For this exercise we calculated the elastic constant C44 and formation energy of 9 crystals that contain copper with PET-OMAD-S, using UPET, and collected the results in the table.

| crystal | structure | C44 (GPa) | formation energy (eV/atom) |
|---|---|---|---|
| Cu4SbAs | P4mm | 23.99 | 0.028 |
| CdCu2GeTe4 | I-4 | 25.53 | -0.109 |
| CuAu2Sn3 | P-3m1 | 31.97 | -0.169 |
| CdCu5 | P6/mmm | 40.43 | 0.094 |
| CdCu2Ag | P4/mmm | 64.63 | 0.060 |
| NbCu | NiAs type | 71.40 | 0.565 |
| CuRh3 | P-6m2 | 84.55 | 0.054 |
| TiCuRuW | P4mm | 116.34 | -0.084 |
| TaCuRu2 | Heusler | 125.90 | -0.089 |

For these crystals, the elastic constant C44 and the formation energy appear to vary independently of each other. The elastic constant C44 ranges from 23.99 GPa for Cu4SbAs to 125.90 GPa for TaCuRu2.